Below are calculated Poisson's ratio, maximum zone-centre phonon frequency without LO shift and longitudinal speed of sound for 13 crystals that contain indium. The method throughout is MACE-MPA-0, and the code is MACE 0.3.16.

```
crystal	Poisson's ratio	max. phonon at Γ, no LO shift (cm⁻¹)	longitudinal speed of sound (km/s)
Cs2InAuI6 (P4/mmm)	0.3136	139.31	2.4
InPt3 (Cu3Au type)	0.3580	162.39	3.9
InN (rock salt)	0.2674	212.25	6.0
In6Sb3As2P (Cm)	0.3284	249.03	3.2
AlIn2TlSb4 (P-4m2)	0.3243	274.81	3.4
AlIn2BSb4 (P-4m2)	0.3341	374.38	3.7
YScInN3 (P3m1)	0.2544	544.51	6.9
ZnIn4CuO8 (F-43m)	0.3190	550.55	5.4
Sc3AlIn2N6 (C2/m)	0.2434	557.83	7.7
InCuGe2O6 (R3)	0.3150	602.64	5.8
MgGaInO4 (Imma)	0.3013	611.28	6.5
ScNb2InO8 (P2)	0.3327	774.68	6.7
Al3InO6 (Pm)	0.3814	903.73	6.5
```

No crystal in the table has a longitudinal speed of sound above that of Sc3AlIn2N6 (7.7 km/s) or below that of Cs2InAuI6 (2.4 km/s). Crystals with a higher maximum zone-centre phonon frequency without LO shift tend to have a higher longitudinal speed of sound as well, though this is a tendency and not a strict rule. For Al3InO6 and Sc3AlIn2N6 the rule breaks down. The maximum zone-centre phonon frequency without LO shift is 903.73 cm⁻¹ for Al3InO6 and 557.83 cm⁻¹ for Sc3AlIn2N6, while the longitudinal speed of sound is 6.5 km/s for Al3InO6 and 7.7 km/s for Sc3AlIn2N6, so the longitudinal speed of sound of Al3InO6 is lower. AlIn2BSb4 and InN likewise do not follow the tendency. Although AlIn2BSb4 has the higher maximum zone-centre phonon frequency without LO shift of the two (374.38 cm⁻¹ versus 212.25 cm⁻¹), AlIn2BSb4 has a lower longitudinal speed of sound, with 3.7 km/s versus 6.0 km/s for InN. If we take only the 3 crystals that contain scandium, the longitudinal speed of sound averages 7.1 km/s. Over the remaining crystals it averages 4.7 km/s.